For 19 crystals that contain zinc, the bulk modulus, elastic constant C44 and elastic constant C11 given below were calculated at the MACE-MPA-0 level using MACE 0.3.16. The values of mean atomic mass derive from the composition, not from the calculations.

```
crystal               bulk modulus (GPa)  C44 (GPa)  mean atomic mass (u)  C11 (GPa)
ZnSiBi2 (P4/mmm)                    50.3       6.07                127.86       54.2
ZrZn4Bi2As2 (P4/mmm)                49.8      11.33                102.28       65.4
Ba3ZnO (Pm-3m)                      26.5      15.67                 98.67       45.7
Zn3Cd2Te3Se2 (R3m)                  42.7      14.74                 96.17       69.8
ZnCoTe2 (P3m1)                      39.2      14.51                 94.88       54.0
Mg2Zn2Te3Se (R3m)                   41.2      14.27                 80.14       66.2
ZnBeSn2As4 (I-42m)                  64.4      36.20                 76.44       90.2
Hf4Zn3SnO12 (Im-3)                 189.8      61.76                 61.04      346.3
ZnNi3 (Cu3Au type)                 161.7     108.14                 60.36      205.9
Zn4SeS3 (P-43m)                     67.1      43.58                 54.58       89.5
ZnBe3Te2S2 (R3m)                    64.9      31.40                 51.47      112.2
ZnIn2O4 (spinel)                   134.8      68.33                 51.29      193.1
Mn2ZnAl (P4/mmm)                   132.6     118.28                 50.56      225.0
Zn2Cd2GeSn3O12 (R3)                114.5       8.40                 48.82      238.4
Zn2GaIn3O8 (R-3m)                  138.5      55.20                 48.07      222.0
Mg2ZnHgO4 (P4/mmm)                 135.9      65.02                 47.32      175.4
ZnCdGeSnO6 (R3)                     91.2      24.81                 46.51      257.7
MgZn4S5 (I-4m2)                     67.8      39.17                 44.61      116.1
LiZnP (half-Heusler)                70.4      45.61                 34.43      126.7
```

As a rule, though not without exception, the crystals with a higher elastic constant C11 also show a higher bulk modulus. ZnCdGeSnO6 and ZnNi3 run against this tendency. The elastic constant C11 of ZnCdGeSnO6 is higher (257.7 GPa against 205.9 GPa), yet its bulk modulus is lower (91.2 GPa against 161.7 GPa).